For 16 crystals that contain silicon, the table gives the density and volume per atom as calculated with MACE-MPA-0+D3(BJ) in MACE 0.3.16. The column of mean atomic mass comes from the formula, not from the calculations.

| crystal | structure | density (g/cm³) | volume per atom (Å³) | mean atomic mass (u) |
|---|---|---|---|---|
| SiPbAs2 | R3m | 5.9 | 27.2 | 96.3 |
| ZrSiTe | P4/nmm | 6.7 | 20.4 | 82.3 |
| SiSn3O8 | C2/m | 6.4 | 11.1 | 42.7 |
| HfSi2SnO8 | Imm2 | 6.6 | 10.1 | 40.1 |
| HfSi2GeO8 | C2 | 3.8 | 16.0 | 36.3 |
| SnSiO4 | P-42_1m | 5.8 | 10.0 | 35.1 |
| ZrSiGe2O8 | Pm | 5.5 | 10.0 | 32.7 |
| HfSi3O8 | C2/m | 6.1 | 8.9 | 32.6 |
| ZrSiO4 | Cmmm | 4.9 | 10.4 | 30.6 |
| BaSr2Si6N2O12 | P-3 | 3.8 | 13.2 | 30.5 |
| Si2SnO6 | C222 | 3.1 | 16.2 | 30.1 |
| Li4Cd2SiGeO8 | C2 | 4.1 | 12.2 | 30.1 |
| LiAlSi | half-Heusler | 2.1 | 16.5 | 20.7 |
| MgSiN2 | R3m | 3.1 | 10.8 | 20.1 |
| MgSiO3 | Cmcm | 4.0 | 8.2 | 20.1 |
| Si2CN4 | Aea2 | 2.2 | 13.4 | 17.7 |

As a tendency, a higher density is found together with a higher mean atomic mass. HfSi2GeO8 runs against this tendency: its mean atomic mass is higher than that of ZrSiO4 (36.3 u vs. 30.6 u), but its density is lower (3.8 g/cm³ vs. 4.9 g/cm³). HfSi2GeO8 has the heavier atoms but also the larger volume per atom, 16.0 Å³ compared with 10.4 Å³ for ZrSiO4. This is why it is less dense than ZrSiO4. Likewise, SiPbAs2 has a higher mean atomic mass than HfSi2SnO8 (96.3 u vs. 40.1 u) but a lower density (5.9 g/cm³ vs. 6.6 g/cm³). The lower density of SiPbAs2 relative to HfSi2SnO8, despite heavier atoms, follows from its larger volume per atom: 27.2 Å³ for SiPbAs2 and 10.1 Å³ for HfSi2SnO8.